Calculated mean nearest-neighbour distance and shear modulus for crystals of space group R3m

Values of mean nearest-neighbour distance and shear modulus for 8 crystals of space group R3m follow. They were calculated with rVV10 in VASP 6.6.1. Mean atomic masses follow from the formulas, not from the calculations.

```
crystal  mean nearest-neighbour distance (Å)  shear modulus (GPa)  mean atomic mass (u)
BN                                     1.453                94.13                 12.41
WS2                                    2.443                38.85                 82.65
MoSe2                                  2.574                30.31                 84.63
Ge4SeS3                                2.579                23.21                 58.21
Ge4Se3S                                2.615                21.80                 69.94
MoTe2                                  2.770                24.17                117.05
WTe2                                   2.774                25.11                146.35
GeTe                                   2.880                21.32                100.11
```

As the shear modulus rises, the mean nearest-neighbour distance mostly falls. WTe2 is an exception: its shear modulus is higher than that of Ge4SeS3 (25.11 GPa against 23.21 GPa), yet its mean nearest-neighbour distance is larger (2.774 Å against 2.579 Å). Of all entries, BN has the highest shear modulus and GeTe the lowest shear modulus, at 94.13 GPa and 21.32 GPa.